I used Quantum ESPRESSO with LDA to calculate the ionisation energy and minimum direct gap for 12 single layers. The table gives the values I obtained. The crystal structures used here had already been relaxed with r2SCAN.

```json
[
  {"crystal": "CaCl2", "ionisation energy (eV)": 8.4, "minimum direct gap (eV)": 5.808},
  {"crystal": "Zn3CdBr8", "ionisation energy (eV)": 7.2, "minimum direct gap (eV)": 3.240},
  {"crystal": "SnO", "ionisation energy (eV)": 5.7, "minimum direct gap (eV)": 3.120},
  {"crystal": "ZrNCl", "ionisation energy (eV)": 6.9, "minimum direct gap (eV)": 2.060},
  {"crystal": "Al2TeSe", "ionisation energy (eV)": 5.7, "minimum direct gap (eV)": 1.769},
  {"crystal": "Pt2SnS6", "ionisation energy (eV)": 6.3, "minimum direct gap (eV)": 1.743},
  {"crystal": "NbS2Br2", "ionisation energy (eV)": 5.9, "minimum direct gap (eV)": 1.592},
  {"crystal": "YTe2I2", "ionisation energy (eV)": 5.8, "minimum direct gap (eV)": 1.160},
  {"crystal": "HfSn3S8", "ionisation energy (eV)": 6.8, "minimum direct gap (eV)": 1.126},
  {"crystal": "HfTe2I2", "ionisation energy (eV)": 5.5, "minimum direct gap (eV)": 1.099},
  {"crystal": "Pt2SnTe6", "ionisation energy (eV)": 4.9, "minimum direct gap (eV)": 0.627},
  {"crystal": "Sb2AsPSe8", "ionisation energy (eV)": 5.5, "minimum direct gap (eV)": 0.560}
]
```

There is a rough trend in the table. The crystals with a higher ionisation energy usually also have a larger minimum direct gap. For HfSn3S8 and SnO, the relation is reversed. The ionisation energy of HfSn3S8 is higher (6.8 eV against 5.7 eV), but its minimum direct gap is smaller (1.126 eV against 3.120 eV). Of all the crystals in the table, CaCl2 has the largest minimum direct gap (5.808 eV) and Sb2AsPSe8 the smallest (0.560 eV).